### Formation energy, maximum zone-centre phonon frequency without LO shift and band gap across crystals that contain magnesium

For 8 crystals that contain magnesium, the formation energy, maximum zone-centre phonon frequency without LO shift and band gap were calculated with PBE, using GPAW 26.7.0. The results are collected in the table that follows.

| crystal | formation energy (eV/atom) | max. phonon at Γ, no LO shift (cm⁻¹) | band gap (eV) |
|---|---|---|---|
| MgHgF4 (Cmmm) | -2.4304 | 459.3 | 2.236 |
| MgCuS2 (P-4m2) | -0.7077 | 337.5 | 0.000 |
| MgCuSeS (P3m1) | -0.7053 | 358.7 | 0.000 |
| MgCdSe2 (R3m) | -0.9400 | 269.6 | 1.266 |
| MgTaNbO6 (P4_2nm) | -2.7832 | 839.1 | 2.457 |
| MgCuF3 (P2/m) | -2.4324 | 584.4 | 1.678 |
| MgAg3 (Cu3Au type) | -0.1678 | 207.3 | 0.000 |
| MgHgSe2 (R3m) | -0.7390 | 260.1 | 0.301 |

The spread in maximum zone-centre phonon frequency without LO shift is bounded by MgAg3, at 207.3 cm⁻¹, and MgTaNbO6, at 839.1 cm⁻¹. Broadly speaking, maximum zone-centre phonon frequency without LO shift and formation energy move in opposite directions in this table.

One departure from the rule concerns MgCuSeS and MgCdSe2. Although MgCuSeS has the higher maximum zone-centre phonon frequency without LO shift (358.7 cm⁻¹, compared with 269.6 cm⁻¹), its formation energy of -0.7053 eV/atom is higher than the -0.9400 eV/atom of MgCdSe2. Separating out the 3 crystals that contain selenium gives an average maximum zone-centre phonon frequency without LO shift of 296.1 cm⁻¹ for this group and 485.5 cm⁻¹ for all others.